# The density and volume per atom of crystals of space group P-4m2 that contain nitrogen from calculation

The following table reports calculated values of the density and volume per atom for 7 crystals of space group P-4m2 that contain nitrogen, obtained at the r2SCAN+D4 level in VASP. The mean atomic mass requires no calculation, since it is fixed by the formula of each crystal.

```
crystal  density (g/cm³)  mean atomic mass (u)  volume per atom (Å³)
Ga2SbN               6.1                    69                  18.7
In2PN                5.7                    69                  20.1
Ga2AsN               5.8                    57                  16.3
Ga2PN                5.0                    46                  15.2
InAlN2               5.6                    42                  12.7
B2AsN                4.8                    28                   9.5
GaBN2                5.4                    27                   8.4
```

The data suggest that the volume per atom is generally larger in crystals whose mean atomic mass is higher. The volume per atom climbs at each step through Ga2PN 15.2 Å³, Ga2AsN 16.3 Å³, Ga2SbN 18.7 Å³, a series in which only one element moves down its group. The largest volume per atom in the set belongs to In2PN (20.1 Å³), and the smallest to GaBN2 (8.4 Å³).